**Distance to the site's neighbours and change in volume per atom for point defects in crystals that contain nitrogen**

Listed: distance to the site's neighbours and change in volume per atom of 17 point defects in crystals that contain nitrogen. All values were calculated with MACE-MPA-0 in MACE 0.3.16.

\begin{tabular}{lrrrr}
\hline
crystal & crystal structure & defect & mean distance to neighbours (Å) & change in volume (\%) \\
\hline
CrMo2N3 & P-6m2 & 25\% Sb & 2.6555 & 9.488 \\
Y2Sc3Al2N7 & R3m & 14.3\% Si & 2.8584 & 9.018 \\
Ti4AlN3 & P6\_3/mmc & 16.7\% Cl & 2.6712 & 7.399 \\
Ti2CN & P4/mmm & Se-doped, cell of 32 atoms & 2.3659 & 4.364 \\
WMo3N4 & P-3m1 & 8.33\% Bi & 2.4026 & 3.820 \\
Ti8CN7 & Cmmm & 7.14\% P & 2.2844 & 3.408 \\
Sc2AlGaN4 & I-4 & In-doped, cell of 32 atoms & 2.1818 & 2.770 \\
Al3InN4 & P3m1 & Zn-doped, cell of 32 atoms & 2.0411 & 1.049 \\
Si3N4 & I-43d & C-doped, cell of 28 atoms & 1.7981 & 1.033 \\
MgCN2 & P6\_3/mmc & Au-doped, cell of 72 atoms & 2.3993 & 0.747 \\
ScGa2InN4 & Pm & C-doped, cell of 32 atoms & 2.0919 & 0.581 \\
Hf3CN2 & P2/m & O-doped, cell of 24 atoms & 2.3533 & 0.307 \\
Al2In2PN3 & Cm & C-doped, cell of 32 atoms & 1.9844 & 0.302 \\
TiMo3N4 & P-3m1 & 6.25\% B, +2\% biaxial strain in the (0001) plane & 2.1677 & 0.138 \\
Al2In3N5 & R3m & Ti-doped, cell of 40 atoms & 1.9554 & -1.164 \\
Zr3Hf3N4O6 & Cm & 16.7\% V & 2.1134 & -1.484 \\
ZnSiN2 & R3m & 14.3\% B & 1.4184 & -2.692 \\
\hline
\end{tabular}

The distance to the site's neighbours and the change in volume per atom tend to increase together. An exception is TiMo3N4 with 6.25% B: its distance to the site's neighbours is larger than that of C-doped Si3N4 (2.1677 Å against 1.7981 Å), yet its change in volume per atom is smaller (0.138 % against 1.033 %). Of all entries, the distance to the site's neighbours is largest for Y2Sc3Al2N7 with 14.3% Si, at 2.8584 Å, and smallest for ZnSiN2 with 14.3% B, at 1.4184 Å.